# The gap between filled and empty levels and defect formation energy of point defects in crystals that contain oxygen

The following table gathers 11 point defects in crystals that contain oxygen. For each of them, the gap between filled and empty levels and defect formation energy were obtained by calculation with PBEsol in VASP 6.6.1.

```
crystal     crystal structure                                                                      defect  gap between filled and empty levels (eV)  defect formation energy (eV)
MnSnO4                   P2/m                                   O vacancy (3-fold site), cell of 23 atoms                                     0.218                           3.2
Li3TaO4                Pmn2_1                                           Ta interstitial, cell of 33 atoms                                     0.332                           5.6
MgNiO2                   R-3m                                            O interstitial, cell of 29 atoms                                     0.622                           2.1
SiO2                   C222_1                                           Cu interstitial, cell of 37 atoms                                     0.416                           3.9
TaNbAl2O8                  Cm                                   O vacancy (site 8 of 8), cell of 35 atoms                                     0.923                           6.5
NaLiTaNbO6                 C2                                   O vacancy (site 2 of 3), cell of 29 atoms                                     1.039                           5.8
ZrTi3O8                    Pm                                   O vacancy (site 6 of 8), cell of 23 atoms                                     0.159                           6.2
BAsO4                     I-4                                                 B vacancy, cell of 29 atoms                                     1.250                          10.1
PbTiO3                   P4mm  Pb-on-Ti antisite, +2% biaxial strain in the (001) plane, cell of 40 atoms                                     1.796                           7.5
AlGaIn2O6               P-6m2                                  O vacancy (next to 1 Al), cell of 29 atoms                                     0.507                           4.7
AlGaCu2O4               P-3m1                                                Cu vacancy, cell of 31 atoms                                     0.000                           1.2
```

Of all the crystals in the table, the B vacancy in BAsO4 has the highest defect formation energy, 10.1 eV, and the Cu vacancy in AlGaCu2O4 the lowest, 1.2 eV. Crystals with a larger gap between filled and empty levels tend to have a higher defect formation energy as well, though the rule is not without exceptions. The O interstitial in MgNiO2 is an exception: its gap between filled and empty levels is larger than that of the O vacancy in ZrTi3O8 (0.622 eV against 0.159 eV), yet its defect formation energy is lower, 2.1 eV against 6.2 eV.

The defects are neutral, and their energies are for atoms exchanged with the pure elements.